Screening of point defects in crystals that contain tungsten: change in volume per atom, density of states near the Fermi level and distance to the site's neighbours

Calculations with r2SCAN in VASP provided the change in volume per atom, density of states near the Fermi level and distance to the site's neighbours of 11 point defects in crystals that contain tungsten, which are presented in the following table.

```
crystal   crystal structure                      defect  change in volume (%)  DOS within 0.4 eV of the Fermi level (states/eV per atom)  mean distance to neighbours (Å)
Ti2W5                  Fmmm                      25% Zr                  1.97                                                        0.8                             2.82
TaW                    Cmmm  Hf-doped, cell of 32 atoms                  0.48                                                        0.8                             2.83
Ti3Ir2W3               Pmm2                    8.33% Ta                  0.43                                                        0.7                             2.92
WMo2              CdI2 type                    11.1% Zr                  1.04                                                        0.5                             2.79
W5Mo3                  C2/m                    16.7% Re                 -0.35                                                        0.5                             2.73
ZrW2            cubic Laves   V-doped, cell of 24 atoms                 -0.69                                                        0.5                             2.67
TaWN2                 P-6m2                       25% O                 12.83                                                        0.3                             2.45
NbAl10W                P312  Si-doped, cell of 48 atoms                 -0.41                                                        0.3                             2.78
NbWCN                  Pmma                    12.5% Mo                 -0.03                                                        0.2                             2.22
WSi3C4                 P3m1                    5.56% Al                  0.72                                                        0.2                             1.99
W3MoSi8                Cmmm  Ta-doped, cell of 36 atoms                  0.62                                                        0.2                             2.63
```

On the whole, a higher density of states near the Fermi level is accompanied by a larger distance to the site's neighbours. An exception is V-doped ZrW2. Its density of states near the Fermi level (0.5 states/eV per atom) is higher than that of Si-doped NbAl10W (0.3 states/eV per atom), yet its distance to the site's neighbours, 2.67 Å, is smaller than the 2.78 Å of Si-doped NbAl10W. Ti3Ir2W3 with 8.33% Ta shows the largest distance to the site's neighbours in the set, 2.92 Å, while the smallest distance to the site's neighbours, 1.99 Å, is found for WSi3C4 with 5.56% Al.